**Crystals that contain oxygen: volume per atom and density**

For 12 crystals that contain oxygen, volume per atom and density were calculated with SevenNet-l3i5, using SevenNet 0.13.0. Mean atomic masses come from the formulas, not from the calculations.

| crystal | volume per atom (Å³) | mean atomic mass (u) | density (g/cm³) |
|---|---|---|---|
| Zr3HfO8 (Pmmm) | 11.3 | 48.35 | 7.1 |
| SiSn3O8 (Cmmm) | 11.4 | 42.68 | 6.2 |
| ZrHfO4 (P-4m2) | 11.5 | 55.62 | 8.0 |
| MgCdO2 (P4/mmm) | 12.0 | 42.18 | 5.8 |
| V2O5 (Cm) | 12.7 | 25.98 | 3.4 |
| Ca3WO6 (P2_1/c) | 13.4 | 40.01 | 5.0 |
| ZrGe2SnO6 (Pm) | 14.4 | 45.12 | 5.2 |
| La2Ti2SeO5 (P4/mmm) | 14.7 | 53.25 | 6.0 |
| WPO5 (Pnma) | 14.8 | 42.12 | 4.7 |
| Mg2GeSnO4 (Pm) | 15.9 | 37.99 | 4.0 |
| ZrGe2S2O4 (P1) | 18.4 | 40.51 | 3.7 |
| ZrWO5 (I4mm) | 20.4 | 50.72 | 4.1 |

ZrWO5 has the largest volume per atom in the table, 20.4 Å³, and Zr3HfO8 the smallest, 11.3 Å³. Crystals with a higher density mostly have a smaller volume per atom. The trend fails for WPO5 against V2O5. Density: 4.7 g/cm³ and 3.4 g/cm³. Volume per atom: 14.8 Å³ and 12.7 Å³. So WPO5 has the higher density, yet its volume per atom is larger. Although the atoms of WPO5 take up more room than those of V2O5, WPO5 is denser. The reason is mean atomic mass: 42.12 u for WPO5, 25.98 u for V2O5. Among the 3 crystals that contain germanium, the mean volume per atom is 16.2 Å³. Among the others it is 13.6 Å³.